Volume per atom and density of crystals that contain zinc

Here are volume per atom and density of 8 crystals that contain zinc. Every number comes from a MACE-MPA-0 calculation in MACE 0.3.16.

| crystal | structure | volume per atom (Å³) | density (g/cm³) |
|---|---|---|---|
| ZnIn2SnO6 | P-6m2 | 13.2 | 6.42 |
| ZnSeO4 | Pnma | 13.4 | 4.30 |
| Li2ZnSiGeO6 | P2 | 13.7 | 3.04 |
| MgTi4ZnS8 | F-43m | 19.1 | 3.33 |
| Mg7Zn | P-6m2 | 21.6 | 2.26 |
| ZnSiCl6 | R-3 | 22.0 | 2.89 |
| ZnCdSe2 | P-4m2 | 26.8 | 5.20 |
| Mg3ZnHg2Se6 | P1 | 27.8 | 5.05 |

Density ranges from 2.26 g/cm³ for Mg7Zn to 6.42 g/cm³ for ZnIn2SnO6. In this set, density does not follow volume per atom in any clear way. Density in g/cm³ = 1.6605 × (mean atomic mass in u) / (volume per atom in Å³). The volume per atom of ZnIn2SnO6 (13.2 Å³) is close to that of ZnSeO4 (13.4 Å³). Their density values, 6.42 g/cm³ and 4.30 g/cm³, are not.

These results don't establish that all the crystals can be made. A few exist only on paper.